Computed volume per atom and formation energy of crystals that contain erbium

The table lists the volume per atom and formation energy of 9 crystals that contain erbium, which we calculate with PBE in VASP. The formula fixes the mean atomic mass, so this column is not a calculated result.

\begin{tabular}{lrrrr}
\hline
crystal & structure & volume per atom (Å³) & formation energy (eV/atom) & mean atomic mass (u) \\
\hline
La2ErMn8C6 & Fmmm & 11.6 & -0.104 & 56 \\
Er2Mn2Ga3 & Pnma & 18.8 & -0.318 & 93 \\
Er2MnS4 & P2\_1 & 21.1 & -1.893 & 74 \\
Er3FeGe3 & Cmcm & 20.4 & -0.664 & 111 \\
La15ErNi13 & Amm2 & 23.0 & -0.190 & 104 \\
Er2InNi2 & P4/mbm & 19.4 & -0.530 & 113 \\
ErNiSi3 & Cmmm & 16.1 & -0.681 & 62 \\
Er4Mn7Si6 & Im-3m & 16.2 & -0.435 & 72 \\
Er10Ga5Co & Fmm2 & 24.5 & -0.439 & 130 \\
\hline
\end{tabular}

The volume per atom is largest for Er10Ga5Co, at 24.5 Å³, and smallest for La2ErMn8C6, at 11.6 Å³. Sorting by volume per atom, we find that the mean atomic mass mostly rises along with it. Er2MnS4 departs from this tendency. Its volume per atom is larger than that of Er2InNi2 (21.1 Å³ against 19.4 Å³), but its mean atomic mass is lower (74 u against 113 u). For the 4 crystals that contain manganese, the mean volume per atom is 16.9 Å³, compared with 20.7 Å³ for the rest.